Point defects in crystals that contain sulfur: maximum atomic spin moment, maximum gap near the Fermi level and change in volume per atom

The table lists maximum atomic spin moment, maximum gap near the Fermi level and change in volume per atom for 8 point defects in crystals that contain sulfur, calculated with PBEsol in GPAW.

```
crystal  crystal structure                                               defect  max. spin moment of an atom (μB)  max. gap near the Fermi level (eV)  change in volume (%)
LiGaSeS             Pmn2_1                           Pb-doped, cell of 32 atoms                             0.175                                0.81                   2.1
CsMo3S3             P6_3/m                           Sb-doped, cell of 28 atoms                             0.178                                0.49                   2.7
Ba2TeS                R-3m  14.3% As, −0.75% biaxial strain in the (0001) plane                             0.208                                1.03                   0.5
Cs2S3               Cmc2_1                                             16.7% As                             0.211                                0.52                   5.1
BaCa2S3              P-3m1                           As-doped, cell of 24 atoms                             0.249                                0.99                   1.5
SiS2                 I-42d                           Li-doped, cell of 24 atoms                             0.252                                1.27                   0.4
TaCu3S4              P-43m                           Br-doped, cell of 32 atoms                             0.350                                1.58                   0.7
ZnS            zinc blende                                             6.25% Co                             2.101                                0.97                  -0.7
```

In most pairs, the crystal with the larger maximum atomic spin moment has the smaller change in volume per atom. Compare Cs2S3 with 16.7% As with Pb-doped LiGaSeS. With 0.211 μB, Cs2S3 with 16.7% As has a larger maximum atomic spin moment than Pb-doped LiGaSeS (0.175 μB), and still its change in volume per atom of 5.1 % is larger than that of Pb-doped LiGaSeS, which is 2.1 %. A close match in maximum atomic spin moment does not mean a close change in volume per atom: Ba2TeS with 14.3% As (0.208 μB, 0.5 %) and Cs2S3 with 16.7% As (0.211 μB, 5.1 %) show this. The largest change in volume per atom in the table belongs to Cs2S3 with 16.7% As, at 5.1 %. At the other end is ZnS with 6.25% Co, with -0.7 %.